Here we collect 12 crystals of space group R3m that contain oxygen and list their mean nearest-neighbour distance, minimum optical phonon frequency, maximum zone-centre phonon frequency without LO shift and band gap. All values were calculated with PBE, using VASP.

\begin{tabular}{lrrrr}
\hline
crystal & mean nearest-neighbour distance (Å) & min. optical phonon at Γ (cm⁻¹) & max. phonon at Γ, no LO shift (cm⁻¹) & band gap (eV) \\
\hline
NaCNO & 1.5224 & 112.58 & 2242.8 & 4.431 \\
AgNO3 & 1.5556 & -160.43 & 1293.7 & 1.693 \\
AlGaO3 & 1.9062 & 170.20 & 736.8 & 2.810 \\
LuAlO3 & 1.9416 & 169.48 & 662.5 & 3.577 \\
TiGe2SnO6 & 1.9623 & 65.06 & 745.6 & 1.413 \\
NaCu3SO & 1.9648 & 71.88 & 556.1 & 1.928 \\
ZnAlInO4 & 1.9688 & 91.86 & 653.6 & 1.748 \\
Ga2O3 & 1.9710 & 120.31 & 660.7 & 1.693 \\
HfTiPb2O6 & 2.0731 & -43.16 & 778.2 & 2.612 \\
HgSnCO & 2.1130 & 37.34 & 564.8 & 0.000 \\
BaCaSO & 2.7387 & 84.45 & 312.7 & 2.217 \\
BaPbSO & 2.7685 & 33.11 & 284.8 & 1.922 \\
\hline
\end{tabular}

If we sort the table by mean nearest-neighbour distance, BaPbSO comes out on top with 2.7685 Å and NaCNO at the bottom with 1.5224 Å. Compare mean nearest-neighbour distance and maximum zone-centre phonon frequency without LO shift and you find that the larger the mean nearest-neighbour distance, the lower the maximum zone-centre phonon frequency without LO shift, in most but not all cases. The tendency does not hold everywhere. Take HfTiPb2O6 and LuAlO3: HfTiPb2O6 has the larger mean nearest-neighbour distance, 2.0731 Å against 1.9416 Å, but its maximum zone-centre phonon frequency without LO shift of 778.2 cm⁻¹ is higher than the 662.5 cm⁻¹ of LuAlO3. The band gaps given here come from PBE, which usually gives smaller values than measurements. A word on the signs in the phonon table: by convention, imaginary frequencies are listed as negative numbers, and any such mode means that the structure is not stable in this form.